**Effective electron mass, effective hole mass and band gap for a set of crystals of three elements**

The table covers 11 crystals of three elements. Each row gives effective electron mass, effective hole mass and band gap as calculated with PBEsol, using CP2K 2026.2. The structures come from an earlier relaxation with r2SCAN, not with the method used here.

| crystal | electron mass (mₑ) | hole mass (mₑ) | band gap (eV) |
|---|---|---|---|
| LuScO3 (R3) | 4.337 | 1.361 | 4.282 |
| Ta4Nb2O15 (Cm) | 1.779 | 1.935 | 2.742 |
| HfSnO4 (R-3m) | 0.339 | 1.028 | 2.248 |
| WSnO5 (Pmc2_1) | 1.437 | 4.485 | 1.324 |
| SrNiO3 (P6_3/mmc) | 1.226 | 3.158 | 1.050 |
| Cs3AuGe4 (Pmmn) | 0.783 | 0.400 | 0.841 |
| Zn2CdSe3 (Cmc2_1) | 0.071 | 0.200 | 0.821 |
| RbAuCl3 (C2/m) | 0.303 | 0.621 | 0.805 |
| ScIn5N6 (R3) | 0.090 | 0.279 | 0.539 |
| NiWO4 (P2/c) | 0.943 | 2.382 | 0.520 |
| Sc4InN5 (R-3m) | 0.370 | 0.382 | 0.403 |

As a rule, though not a strict one, a crystal with a larger effective hole mass also has a larger effective electron mass. Compare SrNiO3 with LuScO3. The effective hole mass is 3.158 mₑ for SrNiO3 and 1.361 mₑ for LuScO3. The effective electron mass is 1.226 mₑ and 4.337 mₑ. So SrNiO3 has the larger effective hole mass and yet the smaller effective electron mass. HfSnO4 and Cs3AuGe4 break the trend too: HfSnO4 has the larger effective hole mass (1.028 mₑ against 0.400 mₑ), yet its effective electron mass of 0.339 mₑ is smaller than the 0.783 mₑ of Cs3AuGe4. The crystals that contain oxygen (6 of them) have a mean effective electron mass of 1.677 mₑ, the others one of 0.323 mₑ.